This table gives basal-plane lattice thermal conductivity at 300 K and density for 7 crystals that contain tellurium, all values calculated with r2SCAN+D3(BJ) in VASP 6.6.1.

| crystal | basal-plane lattice thermal conductivity at 300 K (W/(m K)) | density (g/cm³) |
|---|---|---|
| BTe (P-3m1) | 66.18 | 5.46 |
| BeTe (R-3m) | 30.16 | 4.84 |
| ZnTe (R-3m) | 7.19 | 5.76 |
| BeTe (P-3m1) | 30.58 | 4.84 |
| MgTe (R-3m) | 10.08 | 3.85 |
| InTe (P-6m2) | 7.38 | 5.60 |
| BiTeI (P3m1) | 3.14 | 6.65 |

A higher density tends to go with a lower basal-plane lattice thermal conductivity at 300 K. The tendency does not hold for BTe and MgTe: the density of BTe is higher (5.46 g/cm³ against 3.85 g/cm³), while its basal-plane lattice thermal conductivity at 300 K is higher (66.18 W/(m K) against 10.08 W/(m K)). Of the crystals listed, BTe has the highest basal-plane lattice thermal conductivity at 300 K (66.18 W/(m K)) and BiTeI the lowest basal-plane lattice thermal conductivity at 300 K (3.14 W/(m K)).